### Point defects in crystals that contain titanium: computed maximum gap near the Fermi level, distance to the site's neighbours and maximum atomic spin moment

This table holds 14 point defects in crystals that contain titanium. Its columns give the maximum gap near the Fermi level, distance to the site's neighbours and maximum atomic spin moment. All values came from PBE calculations in the unnamed plane-wave code.

\begin{tabular}{lrrrrr}
\hline
crystal & crystal structure & defect & max. gap near the Fermi level (eV) & mean distance to neighbours (Å) & max. spin moment of an atom (μB) \\
\hline
Ti2CoNiO6 & R3 & Al-doped, cell of 40 atoms & 0.5 & 1.96 & 2.307 \\
ZrHfTi2O8 & Pmm2 & N-doped, cell of 24 atoms & 0.7 & 2.15 & 0.584 \\
TiMn2SnO6 & R3 & Sc-doped, cell of 40 atoms & 0.7 & 2.14 & 4.034 \\
Ti3Sn3N8 & P-6 & 6.25\% C & 0.7 & 2.01 & 0.339 \\
Hf2TiSnO8 & P2 & As-doped, cell of 48 atoms & 0.8 & 2.60 & 0.269 \\
TiO2 & C2/m & 12.5\% N & 1.1 & 1.89 & 0.541 \\
TiCl3 & – & Sn-doped, sheet, cell of 32 atoms & 1.2 & 2.76 & 0.763 \\
PbTiO3 & Cmm2 & N-doped, −2.4\% biaxial strain in the (110) plane, cell of 40 atoms & 1.3 & 2.02 & 0.486 \\
ZrTi2Pb3O9 & Cmm2 & Sb-doped, cell of 30 atoms & 1.3 & 1.96 & 0.102 \\
TiSiO4 & P2 & Sb-doped, cell of 36 atoms & 2.0 & 1.98 & 0.152 \\
La4Ti3O12 & R-3 & Hf-doped, cell of 38 atoms & 2.7 & 2.14 & 0.235 \\
TiSi2O6 & C2 & N-doped, cell of 36 atoms & 2.7 & 1.80 & 0.504 \\
TiZnO3 & Pna2\_1 & Al-doped, cell of 40 atoms & 2.8 & 1.95 & 0.142 \\
MgTiO3 & R-3 & Li-doped, cell of 40 atoms & 3.5 & 2.19 & 0.067 \\
\hline
\end{tabular}

Of all the crystals, Li-doped MgTiO3 reached the largest maximum gap near the Fermi level: 3.5 eV. Al-doped Ti2CoNiO6 had the smallest maximum gap near the Fermi level: 0.5 eV. Maximum atomic spin moment and maximum gap near the Fermi level tended to move in opposite directions. A larger maximum atomic spin moment usually came with a smaller maximum gap near the Fermi level.

Sn-doped TiCl3 went against this. Its maximum atomic spin moment was larger than that of Ti3Sn3N8 with 6.25% C (0.763 μB against 0.339 μB). Yet its maximum gap near the Fermi level was larger: 1.2 eV against 0.7 eV. Among the crystals that contain tin, 3 in all, the maximum gap near the Fermi level averaged 0.7 eV. The remaining crystals averaged 1.8 eV.